Maximum shift of a host atom and outward shift of the neighbours of tellurium vacancies

This table collects calculated maximum shift of a host atom and outward shift of the neighbours for 10 tellurium vacancies, obtained with PET-OMat-S in UPET.

| crystal | crystal structure | defect | max. shift of a host atom (Å) | mean outward shift of neighbours (Å) |
|---|---|---|---|---|
| Zn2TeS | P-4m2 | Te vacancy, cell of 31 atoms | 0.8 | -0.136 |
| Bi3SbTe6 | – | Te vacancy (site 5 of 6), sheet, cell of 19 atoms | 0.2 | -0.036 |
| PtTe2 | Pa-3 | Te vacancy, cell of 23 atoms | 0.2 | 0.144 |
| BiSbTe2Se | – | Te vacancy (next to 3 Sb), sheet, cell of 34 atoms | 0.2 | 0.136 |
| Sn3Te2S | P-3m1 | Te vacancy, cell of 23 atoms | 0.6 | -0.189 |
| HgCdTe2 | P3m1 | Te vacancy (next to 1 Cd and 3 Hg), cell of 35 atoms | 0.8 | -0.386 |
| MnBi2Te4 | – | Te vacancy (next to 3 Mn), sheet, cell of 27 atoms | 0.4 | 0.227 |
| MgCdTe2 | R3m | Te vacancy (next to 1 Cd and 3 Mg), cell of 27 atoms | 1.4 | -0.235 |
| PbTe | rock salt | Te vacancy, cell of 31 atoms | 0.6 | -0.132 |
| MnBiSbTe4 | – | Te vacancy (next to 3 Mn and 3 Sb), sheet, cell of 27 atoms | 0.5 | 0.007 |

Averaged over the 4 crystals that contain bismuth, the maximum shift of a host atom is 0.3 Å. The remaining crystals average 0.7 Å. In general, the outward shift of the neighbours is smaller where the maximum shift of a host atom is larger. Compared with the Te vacancy in Bi3SbTe6, the Te vacancy in MnBi2Te4 goes against the tendency. Its maximum shift of a host atom is larger (0.4 Å against 0.2 Å), but its outward shift of the neighbours is larger (0.227 Å against -0.036 Å).